Crystals of space group P6_3/mmc that contain carbon, with calculated density and lattice parameter a

Listed below are 9 crystals of space group P6_3/mmc that contain carbon with their density and lattice parameter a, as calculated with CHGNet 0.3.0 in the chgnet package. Mean atomic masses were taken from the composition given by each formula and were not part of the calculated results.

```
crystal   density (g/cm³)   a (Å)  mean atomic mass (u)
Ta4AlC3              12.7  3.1452                  98.4
ZrC                   5.5  3.8876                  51.6
TaW3C2               16.2  3.0795                 126.1
Cr2AlC                5.4  2.8299                  35.7
Hf3Al3C5              8.5  3.3275                  61.5
Ti2AlC                4.0  3.0654                  33.7
Nb3AlC2               6.7  3.1627                  55.0
TiC                   4.1  3.5764                  29.9
HfC                  10.7  3.8293                  95.3
```

Of the crystals listed, ZrC had the largest lattice parameter a, 3.8876 Å, and Cr2AlC had the smallest lattice parameter a, 2.8299 Å. Between the lattice parameter a and the density, the table revealed no consistent tendency.